Crystals of space group Cm that contain nitrogen compared by volume per atom, transverse speed of sound and Young's modulus

For 15 crystals of space group Cm that contain nitrogen, the volume per atom, transverse speed of sound and Young's modulus were calculated with PET-MAD-S 1.6, using UPET, and the results are collected in the following table.

| crystal | volume per atom (Å³) | transverse speed of sound (km/s) | Young's modulus (GPa) |
|---|---|---|---|
| Ag3TeC3S2N3 | 25.0 | 1.2 | 12.7 |
| Sc4AsN3 | 17.1 | 2.7 | 69.5 |
| Ga5AsP2N2 | 16.6 | 3.5 | 157.6 |
| AlGa3P2N2 | 15.5 | 3.8 | 155.6 |
| Ba3SrSi4N8 | 14.9 | 2.6 | 92.6 |
| YAlIn2N4 | 14.7 | 3.0 | 137.3 |
| ScGaIn4N6 | 14.6 | 3.1 | 155.3 |
| Ga2BiN3 | 13.7 | 2.7 | 148.5 |
| Ga5AsN4 | 13.1 | 3.8 | 215.8 |
| Hf3NbC2N2 | 11.8 | 3.6 | 373.6 |
| Zr3Ti3C2N4 | 11.1 | 5.1 | 398.4 |
| TaNb5N6 | 10.9 | 4.8 | 515.3 |
| HfNb2MoN4 | 10.7 | 4.1 | 413.3 |
| Sc2AlGaN4 | 10.1 | 5.4 | 349.6 |
| W4MoN5 | 10.1 | 2.9 | 340.3 |

The Young's modulus and the transverse speed of sound rise together in most cases, though not in every pair of crystals. One departure concerns HfNb2MoN4 and Sc2AlGaN4. With a Young's modulus of 413.3 GPa, HfNb2MoN4 exceeds Sc2AlGaN4 (349.6 GPa), while its transverse speed of sound, at 4.1 km/s, is lower than that of Sc2AlGaN4, at 5.4 km/s. The transverse speed of sound is highest for Sc2AlGaN4, at 5.4 km/s, and lowest for Ag3TeC3S2N3, at 1.2 km/s.

Calculations of this kind do not establish whether all of these crystals can be made, and some of them exist only on paper.